## Calculated values of formation energy and Fermi velocity across crystals that contain antimony

Below we give the formation energy and Fermi velocity for 6 crystals that contain antimony, as calculated with PBE in CP2K. Unlike the other columns, the mean atomic mass is not a calculated result. It follows from the formula alone.

```
crystal   structure  formation energy (eV/atom)  mean Fermi velocity (×10⁵ m/s)  mean atomic mass (u)
PtSb      NiAs type                       -0.33                            7.47                 158.4
CdRuSbP         R3m                        0.10                            6.25                  91.6
Ni2CuSb     Heusler                        0.00                            5.82                  75.7
Sb2AsP          R3m                        0.20                            3.85                  87.4
TaNbSbAs       Imm2                       -0.28                            3.62                 117.6
AlGaSbN       P-6m2                        0.71                            2.98                  58.1
```

The formation energy and the mean atomic mass run in opposite directions: where the formation energy is higher, the mean atomic mass is usually lower. One exception is CdRuSbP: its formation energy is higher than that of Ni2CuSb (0.10 eV/atom against 0.00 eV/atom), yet its mean atomic mass is higher (91.6 u against 75.7 u). AlGaSbN has the highest formation energy in the table (0.71 eV/atom), and PtSb has the lowest formation energy (-0.33 eV/atom).